# Calculated density and volume per atom of crystals of space group R3m

Below, 9 crystals of space group R3m are compared by their density and volume per atom. Every entry is a calculated result, obtained with CHGNet 0.3.0 in the chgnet package.

| crystal | density (g/cm³) | volume per atom (Å³) |
|---|---|---|
| Al3InSb4 | 4.5 | 31.4 |
| MgCdTe2 | 4.6 | 35.2 |
| Ga2PN | 4.7 | 16.2 |
| Mg4Zn3O7 | 4.9 | 9.9 |
| Al3Ga4InSb8 | 4.9 | 30.7 |
| CaSnO3 | 5.0 | 13.7 |
| AlGa3In3Sb7 | 5.2 | 32.6 |
| CdHgTeSe | 6.5 | 33.2 |
| HfTiSiC | 7.6 | 14.5 |

The volume per atom does not follow the density in any evident way. Density follows from two quantities: the mean atomic mass and the volume per atom. It equals the first divided by the second. For a mass in u and a volume in Å³, a factor of 1.6605 converts the result to g/cm³. The density ranges from 4.5 g/cm³ for Al3InSb4 to 7.6 g/cm³ for HfTiSiC. These calculations say nothing about whether every crystal listed can be made. Some of the crystals exist only on paper.